**Table of density and density of states near the Fermi level for crystals that contain niobium**

For 8 crystals that contain niobium, the table gives the density and density of states near the Fermi level as calculated with PBEsol in VASP.

```
crystal,structure,density (g/cm³),DOS within 0.2 eV of the Fermi level (states/eV per atom)
Ta2Nb2CrN5,C2/m,10.9,0.41
NbW,P4/mmm,13.6,0.64
TaNbN2,C2/m,12.0,0.19
NbV3Si4,Pmmm,5.6,0.69
LiNb,Pmma,4.9,0.84
TiNbGe,P3m1,7.0,0.77
HfTiNb2Si4,Pm,7.1,0.48
TiTaNb2Rh4,Amm2,11.3,0.47
```

The highest density in the table belongs to NbW, the lowest density to LiNb. On the whole, a higher density goes with a lower density of states near the Fermi level. NbW and Ta2Nb2CrN5 go against this tendency: NbW has the higher density of the two (13.6 g/cm³ against 10.9 g/cm³), yet its density of states near the Fermi level, 0.64 states/eV per atom, is higher than that of Ta2Nb2CrN5, 0.41 states/eV per atom. A nearly equal density, 7.0 g/cm³ for TiNbGe and 7.1 g/cm³ for HfTiNb2Si4, does not mean a similar density of states near the Fermi level. The values are 0.77 states/eV per atom and 0.48 states/eV per atom. Among the crystals, 3 contain tantalum. Their densities average 11.4 g/cm³, those of the others 7.6 g/cm³. Whether every one of these crystals can actually be made is not settled by such calculations. Some are known only on paper.